## Calculated ionisation energy, electron affinity and minimum direct gap for films that contain silicon

Calculations with PBEsol in GPAW gave the ionisation energy, electron affinity and minimum direct gap of the 12 films that contain silicon listed here. The crystal structures had been relaxed beforehand with LDA.

```
crystal,crystal structure,film,ionisation energy (eV),electron affinity (eV),minimum direct gap (eV)
SiS2(110),I-42d,17.1 Å,6.37,3.98,2.4
SiSe2O6(010),P2_1/c,6.5 Å,7.01,4.48,2.5
Si15P2N18(0001),–,"7 Å, P at the surface",5.62,4.30,1.6
SiO2(001),P4_32_12,15.5 Å,7.90,3.99,4.0
Si15As2N18(0001),–,"7 Å, As at the surface",5.17,3.95,1.2
HfSiC2(11-20),P3m1,10.0 Å,3.80,2.45,1.4
Si2GeN4(010),P2_1/m,7.4 Å,5.63,4.64,1.0
Si2N2O(010),Cmc2_1,8.2 Å,6.33,3.13,3.3
Si15Sb2N18(0001),–,"7 Å, Sb at the surface",5.07,3.55,1.5
Si2GeC(100),Pmn2_1,6.7 Å,4.83,4.52,0.7
Si3N4(0001),–,"7 Å, N at the surface",5.56,3.79,1.8
SiSn(0001),R-3m,"20.6 Å, H-capped",4.49,3.96,0.5
```

Of the crystals listed, SiO2(001) had the largest minimum direct gap, 4.0 eV, and SiSn(0001) had the smallest minimum direct gap, 0.5 eV. Crystals with a larger minimum direct gap tended to have a higher ionisation energy as well. Compared with Si2GeN4(010), Si15Sb2N18(0001) had a larger minimum direct gap, 1.5 eV against 1.0 eV, but a lower ionisation energy, 5.07 eV against 5.63 eV, contrary to the tendency. Another exception was found for HfSiC2(11-20) and Si2GeC(100). Although HfSiC2(11-20) had the larger minimum direct gap, at 1.4 eV compared with 0.7 eV for Si2GeC(100), its ionisation energy (3.80 eV) was lower than that of Si2GeC(100) (4.83 eV). A mean minimum direct gap of 3.3 eV was found for the 3 crystals that contain oxygen, compared with 1.3 eV for the remainder.